Table of minimum optical phonon frequency and Debye temperature for crystals that contain barium

The following 7 crystals that contain barium were calculated with PBEsol in VASP, and the table gives their minimum optical phonon frequency and Debye temperature.

| crystal | structure | min. optical phonon at Γ (cm⁻¹) | elastic Debye temperature (K) |
|---|---|---|---|
| BaSrSi | half-Heusler | 97 | 181.48 |
| BaS2 | C2/c | 68 | 203.89 |
| BaMg2 | P6_3/mmc | 49 | 221.08 |
| BaSrNF | R3m | 81 | 258.55 |
| BaPbO3 | Imma | 62 | 293.33 |
| BaCdC2O6 | R-3m | −117 | 311.21 |
| BaSrTiSnO6 | F-43m | −65 | 566.36 |

Of the crystals listed, BaSrSi has the highest minimum optical phonon frequency, at 97 cm⁻¹, and BaCdC2O6 the lowest, at −117 cm⁻¹. Crystals with a higher Debye temperature tend to have a lower minimum optical phonon frequency, though not in every case. A counterexample is BaSrNF against BaS2: its Debye temperature is higher (258.55 K against 203.89 K), but its minimum optical phonon frequency of 81 cm⁻¹ is higher than the 68 cm⁻¹ of BaS2. Negative entries in the phonon frequency table denote imaginary frequencies. Their presence shows that the structure is not stable in this form.